Tabulated are calculated band gaps (PBE+D3, GPAW) for 9 crystals with the zinc-blende structure. Before these calculations, each structure was relaxed with PBE. Unlike the other columns, the mean atomic mass is fixed by the formula alone.

| crystal | band gap (eV) | mean atomic mass (u) |
|---|---|---|
| GaP | 1.63 | 50.3 |
| InAs | 0.00 | 94.9 |
| GaSb | 0.00 | 95.7 |
| SiC | 1.39 | 20.0 |
| BeSe | 3.92 | 44.0 |
| HgTe | 0.00 | 164.1 |
| CdTe | 0.58 | 120.0 |
| InP | 0.44 | 72.9 |
| BeO | 7.33 | 12.5 |

Crystals with a higher mean atomic mass mostly have a smaller band gap. Counter to this, the band gap of CdTe (0.58 eV) is larger than that of InAs (0.00 eV), although CdTe has the higher mean atomic mass (120.0 u against 94.9 u).